# Crystals that contain oxygen compared by density, volume per atom, band gap and net spin moment per atom

Below are 9 crystals that contain oxygen with their density, volume per atom, band gap and net spin moment per atom, all computed at the PBE level using Quantum ESPRESSO.

```
crystal	structure	density (g/cm³)	volume per atom (Å³)	band gap (eV)	net moment per atom (μB)
KCoO2	I-42d	3.575	15.1	0.0	0.0
LiV2O4	spinel	4.072	10.1	0.0	0.4
AlCo4SiO8	F-43m	5.011	9.9	0.0	0.9
BaSrCrBiO6	F-43m	6.614	14.6	0.0	0.1
ZrHf2MoO8	P2	6.644	14.0	0.0	0.2
Sr2FePtO6	P4/mmm	7.000	12.4	0.0	0.5
TaNb2VO8	Cmmm	6.493	11.6	0.0	0.3
V3WO8	Cmmm	6.130	10.5	0.0	0.4
CdCoO2	Pmmm	7.157	11.8	0.0	0.0
```

In this set, the volume per atom is largest for KCoO2 (15.1 Å³) and smallest for AlCo4SiO8 (9.9 Å³). Across the table, net spin moment per atom and volume per atom mostly move in opposite directions, a larger net spin moment per atom usually meaning a smaller volume per atom. Despite a net spin moment per atom of 0.2 μB, larger than the 0.0 μB of CdCoO2, ZrHf2MoO8 has a volume per atom of 14.0 Å³, which is larger than the 11.8 Å³ of CdCoO2. For the 3 crystals that contain vanadium, the mean volume per atom is 10.7 Å³, compared with 13.0 Å³ for all other entries.